Below are band gap, volume per atom, maximum zone-centre phonon frequency without LO shift and minimum optical phonon frequency of 8 crystals that contain magnesium. None of the values is measured. They were computed in SIESTA 5.4.2 with PBE.

| crystal | band gap (eV) | volume per atom (Å³) | max. phonon at Γ, no LO shift (cm⁻¹) | min. optical phonon at Γ (cm⁻¹) |
|---|---|---|---|---|
| Mg2ZnPt3 (R-3m) | 0.00 | 17.0 | 298.37 | -25.2 |
| Mg2HgTe2Se (I-4m2) | 0.91 | 32.9 | 284.55 | 34.0 |
| Mg2SeS (P-4m2) | 2.77 | 25.5 | 322.45 | 104.4 |
| MgAl2 (cubic Laves) | 0.00 | 19.0 | 434.33 | 111.9 |
| Mg2ZnPd (P4/mmm) | 0.00 | 16.9 | 300.53 | 125.5 |
| Mg2ZnAg3 (R-3m) | 0.00 | 18.8 | 287.85 | -34.3 |
| MgCu2 (cubic Laves) | 0.00 | 14.5 | 328.63 | 102.4 |
| Y2MgSe4 (P-6m2) | 1.57 | 32.4 | 302.63 | 16.0 |

The volume per atom and the band gap tend to rise together. Crystals with a larger volume per atom mostly have a larger band gap. Compare Mg2HgTe2Se with Mg2SeS. The volume per atom of Mg2HgTe2Se is larger, at 32.9 Å³ against 25.5 Å³. The band gap of Mg2HgTe2Se is smaller, at 0.91 eV against 2.77 eV. This breaks the trend. Mean volume per atom: 30.3 Å³ for the 3 crystals that contain selenium, 17.2 Å³ for all others.

Measured band gaps are usually larger than those from PBE. PBE typically overestimates volumes a little. This makes densities slightly low. The table lists imaginary frequencies as negative values. Any imaginary frequency means this form of the structure is not stable.